## Volume per atom and net spin moment per atom of crystals of three elements

Below are the volume per atom and net spin moment per atom of 17 crystals of three elements. They come from BEEF-vdW calculations in VASP.

| crystal | structure | volume per atom (Å³) | net moment per atom (μB) |
|---|---|---|---|
| LaMnGe | P4/nmm | 21.622 | 0.63 |
| FeRu5Sn6 | C2/m | 20.144 | 0.42 |
| Ga2Fe2S5 | P-3m1 | 20.011 | 0.84 |
| Fe2PdPt5 | I4/mmm | 15.159 | 1.11 |
| MnFe2Pt5 | I4/mmm | 14.998 | 1.51 |
| TiAlCu | Imma | 14.852 | 0.37 |
| MnGa4Ir3 | Im-3m | 14.060 | 0.14 |
| Ga4CoIr3 | Im-3m | 13.977 | 0.07 |
| AlFe2Sn | Heusler | 13.507 | 0.06 |
| SrRuO3 | I4/mcm | 12.653 | 0.40 |
| Al7Co5Pt2 | P2/m | 12.632 | 0.19 |
| GaFe2Co | F-43m | 11.927 | 1.40 |
| CoSnO3 | R-3 | 11.893 | 0.60 |
| FeCo2Ni | Pmm2 | 11.195 | 1.60 |
| TiNiO3 | R-3 | 10.390 | 0.40 |
| Ti3CrN4 | Pm-3m | 9.465 | 0.30 |
| TiCrN2 | P4/mmm | 9.323 | 0.63 |

Here, knowing the volume per atom says little about the net spin moment per atom. On average, the net spin moment per atom is 0.99 μB for the 7 crystals that contain iron. For the rest, it is 0.37 μB.